For 12 crystals that contain cobalt I calculated the density and mean nearest-neighbour distance with WC, using GPAW 26.7.0, and the following table sets out the results. Unlike the other values, the mean atomic mass follows from the chemical formula and not from the calculations.

<table>
<tr><th>crystal</th><th>density (g/cm³)</th><th>mean atomic mass (u)</th><th>mean nearest-neighbour distance (Å)</th></tr>
<tr><td>CoW (CsCl type)</td><td>15.34</td><td>121.39</td><td>2.575</td></tr>
<tr><td>CoNi2Sn6 (I4/mmm)</td><td>8.38</td><td>98.73</td><td>2.662</td></tr>
<tr><td>CoAg (P4/mmm)</td><td>10.04</td><td>83.40</td><td>2.647</td></tr>
<tr><td>LuGa5Co (P4/mmm)</td><td>8.48</td><td>83.22</td><td>2.571</td></tr>
<tr><td>TiCoSb (half-Heusler)</td><td>7.68</td><td>76.19</td><td>2.522</td></tr>
<tr><td>Fe2CoGe (F-43m)</td><td>8.92</td><td>60.81</td><td>2.450</td></tr>
<tr><td>Fe4Co2SiGe (P-4m2)</td><td>8.32</td><td>55.25</td><td>2.420</td></tr>
<tr><td>GaCo3N (Pm-3m)</td><td>8.44</td><td>52.11</td><td>2.011</td></tr>
<tr><td>BaCaCoWO6 (F-43m)</td><td>6.92</td><td>51.62</td><td>2.109</td></tr>
<tr><td>Co3S4 (Fd-3m)</td><td>5.23</td><td>43.58</td><td>2.139</td></tr>
<tr><td>AlCo (CsCl type)</td><td>6.28</td><td>42.96</td><td>2.453</td></tr>
<tr><td>Ca2CoWO6 (Fm-3m)</td><td>5.96</td><td>41.89</td><td>2.081</td></tr>
</table>

I find the highest density for CoW, at 15.34 g/cm³, and the lowest for Co3S4, at 5.23 g/cm³. On the whole, crystals with a higher density also have a higher mean atomic mass, though the rule is not strict. I would point to Fe2CoGe and CoNi2Sn6 as a case that goes against this. Although Fe2CoGe has the higher density (8.92 g/cm³, compared with 8.38 g/cm³), its mean atomic mass (60.81 u) is lower than that of CoNi2Sn6 (98.73 u). Why is CoNi2Sn6 the less dense one despite its heavier atoms? Its volume per atom of 19.576 Å³ exceeds the 11.320 Å³ of Fe2CoGe, and that outweighs the extra mass. CoNi2Sn6 and GaCo3N have nearly the same density (8.38 g/cm³ and 8.44 g/cm³), but their mean atomic mass differs clearly: 98.73 u against 52.11 u.